**Crystals of space group R-3: computed lattice parameter a and formation energy**

Calculated values of the lattice parameter a and formation energy are reported for 9 crystals of space group R-3. All calculations were performed with VASP at the rev-vdW-DF2 level.

| crystal | a (Å) | formation energy (eV/atom) |
|---|---|---|
| GeSbTe3 | 7.316 | -0.0824 |
| HfCl3 | 5.994 | -1.8114 |
| GeSnO3 | 5.298 | -1.5425 |
| Si3SnO6 | 4.857 | -1.8272 |
| CrSiS3 | 5.919 | -0.7093 |
| SnAsSe3 | 6.950 | -0.1307 |
| GeBiTe3 | 7.407 | -0.1439 |
| CrSiSe3 | 6.254 | -0.4387 |
| NiPTe3 | 6.905 | -0.0141 |

As a general tendency, crystals whose lattice parameter a is larger also have a higher formation energy. This tendency is not followed by GeBiTe3 and NiPTe3. Although the lattice parameter a of GeBiTe3 is larger (7.407 Å against 6.905 Å), its formation energy of -0.1439 eV/atom is lower than the -0.0141 eV/atom of NiPTe3.